Calculated values of minimum direct gap, electron affinity and ionisation energy for 19 films with (110) faces are collected in the table. All calculations used HSE06 and were run in VASP. Geometries come from a separate, earlier relaxation with PBEsol.

| crystal | crystal structure | film | minimum direct gap (eV) | electron affinity (eV) | ionisation energy (eV) |
|---|---|---|---|---|---|
| ZnS(110) | zinc blende | 11.4 Å | 3.64 | 3.113 | 6.76 |
| InAlN2(110) | I-42d | 8.3 Å | 2.15 | 3.922 | 5.97 |
| CaTe(110) | rock salt | 15.6 Å | 2.13 | 2.590 | 4.72 |
| AgCl(110) | rock salt | 21.2 Å | 2.51 | 4.019 | 6.43 |
| RbI(110) | CsCl type | 15.4 Å | 4.20 | 1.423 | 5.62 |
| BN(110) | zinc blende | 8.9 Å | 4.18 | 3.848 | 7.57 |
| NaBr(110) | rock salt | 6.3 Å | 4.58 | 2.027 | 6.61 |
| InN(110) | zinc blende | 8.8 Å | 1.23 | 4.659 | 5.85 |
| HfTiO4(110) | I4_1md | 9.4 Å | 4.64 | 4.049 | 8.68 |
| CuCl(110) | – | 9 Å, Cl at the surface | 2.75 | 3.667 | 6.41 |
| Pb2SeS(110) | P4mm | 18.4 Å | 1.38 | 3.305 | 4.69 |
| CsF(110) | rock salt | 12.8 Å | 5.69 | 0.827 | 6.52 |
| Ga2SbP(110) | – | 9 Å, P at the surface | 1.16 | 4.148 | 5.22 |
| SiO2(110) | – | 11 Å, O at the surface | 5.49 | 3.920 | 9.38 |
| PbS(110) | rock salt | 18.8 Å | 0.52 | 3.960 | 4.48 |
| BeSe(110) | zinc blende | 9.1 Å | 3.87 | 3.538 | 6.58 |
| CsI(110) | CsCl type | 6.4 Å | 4.41 | 1.273 | 5.68 |
| ZnCdTe2(110) | I-42d | 6.7 Å | 2.50 | 3.409 | 5.72 |
| InAs(110) | – | 11 Å, As at the surface | 1.31 | 3.928 | 5.24 |

Ordered by ionisation energy, the crystals fall roughly into the same order of minimum direct gap. One departure from this trend concerns AgCl(110) and RbI(110). Although the ionisation energy of AgCl(110) is higher (6.43 eV versus 5.62 eV), its minimum direct gap is smaller (2.51 eV versus 4.20 eV). Of the crystals listed, 3 contain indium. Their minimum direct gap averages 1.56 eV, that of the others 3.35 eV. Although the ionisation energy is almost equal for the two crystals (6.43 eV for AgCl(110), 6.52 eV for CsF(110)), they differ clearly in minimum direct gap (2.51 eV against 5.69 eV).